# Calculated work function and density of states near the Fermi level of films that contain boron

Listed below are 16 films that contain boron together with their work function and density of states near the Fermi level. These quantities were computed at the LDA level, and VASP 6.6.1 was used for all calculations. Prior to these calculations, all structures were relaxed at the PBEsol level.

```json
[
  {"crystal": "Fe2B(101)", "crystal structure": "I4/mcm", "film": "8.0 Å", "work function (eV)": 4.73, "DOS within 0.2 eV of the Fermi level (states/eV per atom)": 0.938},
  {"crystal": "FeNiB(110)", "crystal structure": "Fmmm", "film": "7.1 Å", "work function (eV)": 4.93, "DOS within 0.2 eV of the Fermi level (states/eV per atom)": 0.944},
  {"crystal": "Co2B(101)", "crystal structure": "I4/mcm", "film": "7.9 Å", "work function (eV)": 5.10, "DOS within 0.2 eV of the Fermi level (states/eV per atom)": 1.256},
  {"crystal": "Mg3Sc2B10(10-11)", "crystal structure": "–", "film": "11 Å, Sc at the surface", "work function (eV)": 3.97, "DOS within 0.2 eV of the Fermi level (states/eV per atom)": 0.253},
  {"crystal": "MgB2(10-11)", "crystal structure": "–", "film": "11 Å, Mg at the surface", "work function (eV)": 3.78, "DOS within 0.2 eV of the Fermi level (states/eV per atom)": 0.272},
  {"crystal": "CoB(001)", "crystal structure": "Pnma", "film": "3.9 Å", "work function (eV)": 5.54, "DOS within 0.2 eV of the Fermi level (states/eV per atom)": 1.190},
  {"crystal": "Mg3Au2B10(10-11)", "crystal structure": "–", "film": "11 Å, Au at the surface", "work function (eV)": 4.94, "DOS within 0.2 eV of the Fermi level (states/eV per atom)": 0.175},
  {"crystal": "FeB4(010)", "crystal structure": "Pnnm", "film": "10.5 Å", "work function (eV)": 6.01, "DOS within 0.2 eV of the Fermi level (states/eV per atom)": 0.312},
  {"crystal": "MnB(001)", "crystal structure": "Pnma", "film": "6.1 Å", "work function (eV)": 5.09, "DOS within 0.2 eV of the Fermi level (states/eV per atom)": 0.897},
  {"crystal": "Mg3Al2B10(10-11)", "crystal structure": "–", "film": "11 Å, Al at the surface", "work function (eV)": 4.59, "DOS within 0.2 eV of the Fermi level (states/eV per atom)": 0.248},
  {"crystal": "FeNiB2(010)", "crystal structure": "Pmn2_1", "film": "15.3 Å", "work function (eV)": 4.82, "DOS within 0.2 eV of the Fermi level (states/eV per atom)": 0.590},
  {"crystal": "AlBP2(100)", "crystal structure": "C2/m", "film": "17.6 Å", "work function (eV)": 5.51, "DOS within 0.2 eV of the Fermi level (states/eV per atom)": 0.156},
  {"crystal": "ScBSe3(100)", "crystal structure": "I-4m2", "film": "7.2 Å", "work function (eV)": 5.79, "DOS within 0.2 eV of the Fermi level (states/eV per atom)": 0.150},
  {"crystal": "FeB(001)", "crystal structure": "Pnma", "film": "7.9 Å", "work function (eV)": 5.12, "DOS within 0.2 eV of the Fermi level (states/eV per atom)": 0.762},
  {"crystal": "Cr3B2(101)", "crystal structure": "P4/mbm", "film": "8.9 Å", "work function (eV)": 4.50, "DOS within 0.2 eV of the Fermi level (states/eV per atom)": 0.897},
  {"crystal": "CoW2B2(100)", "crystal structure": "Immm", "film": "4.7 Å", "work function (eV)": 4.89, "DOS within 0.2 eV of the Fermi level (states/eV per atom)": 0.850}
]
```

No consistent trend linking the density of states near the Fermi level to the work function can be identified from the values listed.